**Densities of states near the Fermi level of crystals that contain hydrogen**

Take 7 crystals that contain hydrogen. Their densities of states near the Fermi level were worked out with WC in Elk, and that is what the table shows. The crystal structures were relaxed beforehand with PBEsol, and these calculations start from those structures. The mean atomic mass is just the formula worked out, not something the calculations produce.

```
crystal,structure,DOS within 0.2 eV of the Fermi level (states/eV per atom),mean atomic mass (u)
AuH,wurtzite,0.12,99.0
ScHfH4,R-3m,0.22,37.9
ZrH2,I4/mmm,0.19,31.1
YH2,fluorite,0.23,30.3
ScZrH4,R-3m,0.25,23.4
TiH2,I4/mmm,0.38,16.6
ScTiH4,R-3m,0.33,16.1
```

Of all the crystals here, the density of states near the Fermi level is highest for TiH2 (0.38 states/eV per atom) and lowest for AuH (0.12 states/eV per atom). If you sort by mean atomic mass, the densities of states near the Fermi level tend to drop as you go, so a higher mean atomic mass mostly goes with a lower density of states near the Fermi level. Compare ScHfH4 with ZrH2. The mean atomic mass is higher for ScHfH4 (37.9 u against 31.1 u), but the density of states near the Fermi level of ScHfH4 is higher (0.22 states/eV per atom against 0.19 states/eV per atom). In ScTiH4 0.33 states/eV per atom, ScZrH4 0.25 states/eV per atom, ScHfH4 0.22 states/eV per atom, one element steps down its group while the rest stay put, and each step lowers the density of states near the Fermi level.